### Crystals that contain silver, computed band gap and elastic constant C11

This entry records calculated band gap and elastic constant C11 for 7 crystals that contain silver. All values were obtained with LDA as implemented in SIESTA.

| crystal | structure | band gap (eV) | C11 (GPa) |
|---|---|---|---|
| AgAu3 | Cu3Au type | 0.00 | 191.7 |
| LiAgPbN2 | P-4m2 | 0.00 | 148.5 |
| GaAgTe2 | I-42d | 0.27 | 75.4 |
| AgH | wurtzite | 0.66 | 150.0 |
| CuAgBr2 | P3m1 | 0.68 | 51.7 |
| BaAg2S2 | P-3m1 | 0.99 | 117.3 |
| AgI | wurtzite | 1.39 | 47.9 |

There is a general tendency for the band gap to be smaller in crystals whose elastic constant C11 is higher. Comparing AgH with LiAgPbN2 gives a counterexample. The elastic constant C11 is higher for AgH (150.0 GPa against 148.5 GPa), while the band gap is larger (0.66 eV against 0.00 eV).